## Fermi velocity and density of states near the Fermi level of crystals of three elements

We calculated the Fermi velocity and density of states near the Fermi level of 8 crystals of three elements with r2SCAN-L in VASP 6.6.1, and the results are listed below. The structures used here come from an earlier relaxation with r2SCAN. The mean atomic mass is not a result of the calculations. It follows directly from the formula.

<table>
<tr><th>crystal</th><th>structure</th><th>mean atomic mass (u)</th><th>mean Fermi velocity (×10⁵ m/s)</th><th>DOS within 0.2 eV of the Fermi level (states/eV per atom)</th></tr>
<tr><td>VSiC2</td><td>R3m</td><td>26</td><td>2.46</td><td>0.529</td></tr>
<tr><td>MoSiC2</td><td>R3m</td><td>37</td><td>3.01</td><td>0.385</td></tr>
<tr><td>NbSiC2</td><td>R3m</td><td>36</td><td>3.19</td><td>0.469</td></tr>
<tr><td>WSiC2</td><td>R3m</td><td>59</td><td>3.38</td><td>0.397</td></tr>
<tr><td>InAuTe2</td><td>R3m</td><td>142</td><td>3.83</td><td>0.231</td></tr>
<tr><td>TiVC2</td><td>R-3m</td><td>31</td><td>4.01</td><td>0.430</td></tr>
<tr><td>GaInAs2</td><td>R-3m</td><td>84</td><td>7.23</td><td>0.566</td></tr>
<tr><td>AgPtBi2</td><td>P-3m1</td><td>180</td><td>7.53</td><td>0.358</td></tr>
</table>

A higher mean atomic mass mostly goes with a higher Fermi velocity here, although the trend is not strict. Not all crystals follow this pattern. The mean atomic mass is higher for MoSiC2 (37 u) than for TiVC2 (31 u), whereas the Fermi velocity of MoSiC2 (3.01 ×10⁵ m/s) is lower than that of TiVC2 (4.01 ×10⁵ m/s).